Below are density of states near the Fermi level, change in volume per atom and distance to the site's neighbours for 15 point defects in crystals that contain nitrogen. The values come from PBE calculations run in VASP.

| crystal | crystal structure | defect | DOS within 0.4 eV of the Fermi level (states/eV per atom) | change in volume (%) | mean distance to neighbours (Å) |
|---|---|---|---|---|---|
| NbMoCN | P3m1 | Cl-doped, cell of 36 atoms | 0.4 | 2.7 | 2.383 |
| TaW2N3 | P-6m2 | S-doped, cell of 24 atoms | 0.4 | 3.7 | 2.365 |
| TiNb2CN2 | I4mm | 10% O | 0.4 | 0.5 | 2.340 |
| HfTi2N3 | Immm | 6.67% P | 0.4 | 4.0 | 2.373 |
| CdGeN2 | R3m | In-doped, cell of 28 atoms | 0.1 | 0.8 | 2.150 |
| Sr3CrN3 | P6_3/m | Ni-doped, cell of 28 atoms | 0.3 | -1.3 | 1.885 |
| Hf2PN | R-3m | 25% C | 0.3 | 0.8 | 2.300 |
| HfMoN2 | P-6m2 | 5.56% C | 0.6 | 0.2 | 2.211 |
| Hf3TiN4 | Cmmm | 8.33% W | 0.4 | -0.9 | 2.255 |
| In2AsN | P3m1 | 12.5% Cd | 0.2 | -1.6 | 2.189 |
| HfTiN2 | P4/nmm | 12.5% C | 0.4 | 0.9 | 2.238 |
| Zn3BN3 | P4/mmm | C-doped, cell of 28 atoms | 0.1 | 0.4 | 2.111 |
| ZrN | rock salt | 25% P | 0.4 | 14.0 | 2.401 |
| WMoN2 | P3m1 | 25% B | 0.3 | 2.7 | 2.229 |
| ZrHf3N4 | Pm-3m | 12.5% C | 0.3 | 1.0 | 2.260 |

- ZrN with 25% P has the largest change in volume per atom in the table, 14.0 %. In2AsN with 12.5% Cd has the smallest, -1.6 %.
- Crystals with a larger distance to the site's neighbours mostly have a larger change in volume per atom as well.
- Against the trend, TiNb2CN2 with 10% O has a larger distance to the site's neighbours than WMoN2 with 25% B, 2.340 Å against 2.229 Å, and a change in volume per atom that is smaller, 0.5 % against 2.7 %.
- With distance to the site's neighbours values of 2.383 Å and 2.401 Å, Cl-doped NbMoCN and ZrN with 25% P are almost alike. In change in volume per atom they are not: 2.7 % against 14.0 %.